## Table of maximum atomic spin moments for crystals that contain iron

Here are 10 crystals that contain iron with their maximum atomic spin moments, calculated with r2SCAN+rVV10 using VASP 6.6.1. For the geometries, I used structures relaxed with PBEsol. Only the mean atomic mass is not a result of the calculations, since it follows from the formula.

| crystal | mean atomic mass (u) | max. spin moment of an atom (μB) |
|---|---|---|
| InFe2 (Cmmm) | 75.5 | 2.644 |
| Fe3O4 (Fd-3m) | 33.1 | 3.789 |
| Fe4B3 (C2/c) | 36.5 | 2.225 |
| FeWO4 (P2/c) | 50.6 | 3.715 |
| InFe3O6 (R3) | 37.8 | 4.036 |
| FePb2TeO6 (Fm-3m) | 69.4 | 3.882 |
| MnFeNi3Pt3 (P-4m2) | 109.0 | 3.780 |
| Fe2CoNi (P4/mmm) | 57.3 | 2.848 |
| Li4ZnFeO4 (P-3m1) | 21.3 | 3.624 |
| Fe9Ni2Pt (P4/mmm) | 67.9 | 2.977 |

The mean atomic mass and the maximum atomic spin moment don't seem to be related in any clear way here. Averaged over the 5 crystals that contain oxygen, the maximum atomic spin moment comes to 3.809 μB. For the rest it is 2.895 μB.